For 9 crystals of space group Cm, the effective electron mass and minimum direct gap were calculated with PBE in SIESTA and are given below. All calculations start from structures previously relaxed with r2SCAN. Unlike the other columns, the mean atomic mass does not come from the calculations but from the formula.

```
crystal     mean atomic mass (u)  electron mass (mₑ)  minimum direct gap (eV)
Cd2HgSeS2                     95                 0.1                     0.51
Al5InSb5As                    78                 0.1                     0.69
Sc3AlIn3N7                    43                 0.5                     1.36
MgGe2SnN4                     43                 0.5                     1.47
BaSrHfTiO6                    55                 0.6                     2.46
La3AlO6                       54                 0.7                     3.22
La3YO6                        60                 1.3                     3.97
Hf2Si2SO7                     46                 1.6                     3.73
Y2HfTiO7                      47                 2.3                     2.78
```

A larger effective electron mass mostly goes with a larger minimum direct gap. Y2HfTiO7 and La3YO6 do not follow this: Y2HfTiO7 has the larger effective electron mass (2.3 mₑ against 1.3 mₑ), but its minimum direct gap is smaller (2.78 eV against 3.97 eV). Of the entries, 5 contain oxygen. Their mean effective electron mass is 1.3 mₑ, compared with 0.3 mₑ for the remainder.